### Calculated band gap and volume per atom of crystals that contain calcium

The band gap and volume per atom shown here for 17 crystals that contain calcium are calculated values. Quantum ESPRESSO was used, with PBEsol as the method.

\begin{tabular}{lrrr}
\hline
crystal & structure & band gap (eV) & volume per atom (Å³) \\
\hline
Ca3BiP & Pmm2 & 0.00 & 33.35 \\
Ca2SnPI3 & P4/mmm & 0.00 & 32.72 \\
Sr2CaAsBr3 & P4/mmm & 1.30 & 32.15 \\
CsCaCl3 & cubic perovskite & 5.37 & 30.63 \\
Ca2SeS & P-6m2 & 2.44 & 29.14 \\
CaAlCd & P-62m & 0.00 & 23.20 \\
CaMg9Co2 & P6/mmm & 0.00 & 22.02 \\
Ca3Ag3As2P & P-62c & 0.00 & 20.13 \\
CaPt2 & cubic Laves & 0.00 & 18.28 \\
KCaNbPbO6 & F-43m & 1.75 & 13.70 \\
SrCaZrMnO6 & Pmmm & 0.00 & 12.16 \\
BaCaRu2O6 & P4/mmm & 0.00 & 12.10 \\
Ca2TiTaO6 & P4/mmm & 0.00 & 12.08 \\
Ca2HfRuO6 & I4/m & 0.00 & 11.99 \\
CaNi2O4 & I4\_1/a & 0.00 & 10.61 \\
Ca2FeNiO6 & P4/mmm & 0.00 & 10.17 \\
CaSi2O5 & C2/c & 5.02 & 10.01 \\
\hline
\end{tabular}

When the volume per atom and the band gap are compared across the table, no consistent relation is found. Among the listed crystals, 8 contain oxygen. Their mean volume per atom is 11.60 Å³, against 26.85 Å³ for the others. A nearly equal volume per atom (10.17 Å³ and 10.01 Å³) does not imply a similar band gap, as is seen for Ca2FeNiO6 and CaSi2O5, with 0.00 eV and 5.02 eV. The largest volume per atom in the table is found for Ca3BiP (33.35 Å³), the smallest for CaSi2O5 (10.01 Å³). Band gaps from PBEsol are, as a rule, smaller than those obtained in measurements.